This update covers 11 point defects in crystals that contain aluminium, with the distance to the site's neighbours, change in volume per atom and density of states near the Fermi level of each calculated with PBE in GPAW.

```
crystal    crystal structure                                             defect  mean distance to neighbours (Å)  change in volume (%)  DOS within 0.4 eV of the Fermi level (states/eV per atom)
Al10WMo                 P312                         Si-doped, cell of 36 atoms                            2.772                 -0.51                                                      0.208
Al7Cd                   P2/m                                           3.57% Zn                            2.878                 -0.22                                                      0.412
TaNb3Al12               Pmmm                                           8.33% Ge                            2.851                 -0.12                                                      0.249
ScAl3                 P4/mmm  4.17% Ge, −1.5% biaxial strain in the (001) plane                            2.892                  0.31                                                      0.337
CaAl2            cubic Laves                                           12.5% La                            3.375                  0.62                                                      0.514
Al6CoRh                P-6m2                         Sn-doped, cell of 32 atoms                            2.570                  1.92                                                      0.275
TiAl6W                  C2/m                         Sn-doped, cell of 24 atoms                            2.883                  2.13                                                      0.338
AlGa5In2                Fmmm                                             10% Hg                            3.091                  2.15                                                      0.408
TiNbAl6                 Cmmm                                           16.7% Sn                            2.893                  5.19                                                      0.279
Al                       fcc                                           6.25% Pb                            3.024                  7.17                                                      0.404
Al4CuPt                 I422                                             25% In                            3.086                  7.46                                                      0.378
```

Of the crystals in the table, CaAl2 with 12.5% La has the largest distance to the site's neighbours, at 3.375 Å, and Sn-doped Al6CoRh the smallest, at 2.570 Å. Where the density of states near the Fermi level is higher, the distance to the site's neighbours is usually larger too. The trend does not hold for Al7Cd with 3.57% Zn compared with TiNbAl6 with 16.7% Sn. With 0.412 states/eV per atom against 0.279 states/eV per atom, Al7Cd with 3.57% Zn has the higher density of states near the Fermi level, but its distance to the site's neighbours of 2.878 Å is smaller than that of TiNbAl6 with 16.7% Sn, which is 2.893 Å.